For 11 point defects in crystals that contain carbon, the table lists defect formation energy and outward shift of the neighbours. These are calculated values, obtained with PBEsol in the unnamed code.

```
crystal   crystal structure                                                                                defect  defect formation energy (eV)  mean outward shift of neighbours (Å)
Si3C                   Imm2                                                           C vacancy, cell of 39 atoms                          0.63                                  −0.2
WMoC               P2_12_12                                    C vacancy (next to 4 Mo and 2 W), cell of 23 atoms                          0.99                                   0.0
Si4Ge3C               P-43m                                                           C vacancy, cell of 63 atoms                          1.15                                  −0.2
NbWCN                  Pmm2                                                     C-on-N antisite, cell of 32 atoms                          1.36                                   0.0
V2AlC              P6_3/mmc                                                    Al-on-V antisite, cell of 32 atoms                          1.58                                   0.0
Zr2InC             P6_3/mmc                                                          In vacancy, cell of 31 atoms                          2.75                                   0.0
Zr2Al4C5               R-3m                                                   Al-on-Zr antisite, cell of 44 atoms                          3.63                                   0.0
HfTaCN                   Cm                                            Ta vacancy (site 2 of 3), cell of 23 atoms                          5.23                                   0.1
Si3SnC4                P3m1  Si vacancy (site 2 of 3), −1.5% biaxial strain in the (0001) plane, cell of 31 atoms                          7.38                                   0.2
GeC                    P3m1                                            Ge vacancy (site 3 of 5), cell of 29 atoms                          7.71                                   0.2
Si4SnC5                 R3m                                            Si vacancy (site 2 of 4), cell of 29 atoms                          7.74                                   0.3
```

The table suggests that the defect formation energy tends to be higher in crystals whose outward shift of the neighbours is larger, at least as a rule. The C vacancy in WMoC has a larger outward shift of the neighbours than the C vacancy in Si4Ge3C (0.0 Å against −0.2 Å), but its defect formation energy, 0.99 eV, is lower than that of the C vacancy in Si4Ge3C, 1.15 eV. The defect formation energy ranges from 0.63 eV for the C vacancy in Si3C up to 7.74 eV for the Si vacancy in Si4SnC5. Each defect is neutral, and its energy is taken relative to the pure elements for the atoms exchanged.